We calculated distance to the site's neighbours, change in volume per atom and substitution energy for 6 vanadium-doped crystals with LDA, using the unnamed code, and put the results in the table below.

```
crystal     crystal structure                                                              defect  mean distance to neighbours (Å)  change in volume (%)  substitution energy (eV)
Ta2NbN3                   R32                                           V-doped, cell of 24 atoms                             2.17                  -1.6                     0.291
WMo2C3                  P-6m2                                           V-doped, cell of 24 atoms                             2.15                  -1.1                     0.128
Hf3TaNb2N6               P3m1                                           V-doped, cell of 48 atoms                             2.15                  -1.1                     1.518
Nb3Sb                P4_2/mmc  V-doped, −2.4% biaxial strain in the (001) plane, cell of 32 atoms                             2.98                  -0.4                     0.159
Ti                     P6/mmm                                           V-doped, cell of 36 atoms                             2.77                  -0.6                     0.350
TiTaNbC3                 P3m1                                           V-doped, cell of 24 atoms                             2.14                  -1.6                     0.659
```

There's a general trend here: the larger the change in volume per atom, the larger the distance to the site's neighbours, more or less. One exception is V-doped WMo2C3 against V-doped Ta2NbN3: V-doped WMo2C3 has the larger change in volume per atom (-1.1 % versus -1.6 %), but its distance to the site's neighbours is smaller, 2.15 Å versus 2.17 Å. We treat the defects as neutral, with energies for atoms exchanged with the pure elements.